Here are 12 crystals of four elements, with their Poisson's ratio and Young's modulus as calculated with Stillinger-Weber using LAMMPS 22 Jul 2025.

| crystal | Poisson's ratio | Young's modulus (GPa) |
|---|---|---|
| Zn2Cd2Se3S (Fmm2) | 0.284 | 83.90 |
| ZnHg2Te2S (P3m1) | 0.346 | 47.44 |
| Zn4Hg5Te6S3 (P1) | 0.342 | 55.52 |
| Zn4Cd2Te3S3 (Cm) | 0.313 | 79.47 |
| ZnCd3Te2S2 (Cmm2) | 0.290 | 71.77 |
| Cd3Hg2Se3S2 (R3m) | 0.287 | 73.30 |
| Cd2Hg3Te3Se2 (Imm2) | 0.321 | 49.28 |
| Zn3Cd2Te4Se (R3m) | 0.310 | 57.08 |
| Cd4TeSeS2 (Cm) | 0.257 | 78.29 |
| Zn3HgSeS3 (Pm) | 0.337 | 73.65 |
| Hg4TeSeS2 (Amm2) | 0.347 | 51.07 |
| Zn2Cd3Se2S3 (R3m) | 0.257 | 96.99 |

Zn4Cd2Te3S3 and Zn3Cd2Te4Se have nearly the same Poisson's ratio, 0.313 and 0.310, but clearly different Young's moduli: 79.47 GPa and 57.08 GPa. By and large, the higher the Poisson's ratio, the lower the Young's modulus. Not every pair fits. With a Poisson's ratio of 0.313, Zn4Cd2Te3S3 is ahead of Cd3Hg2Se3S2 at 0.287, but its Young's modulus of 79.47 GPa is higher than the 73.30 GPa of Cd3Hg2Se3S2. Among the 8 crystals that contain cadmium, the mean Poisson's ratio is 0.290. For all the others it is 0.343.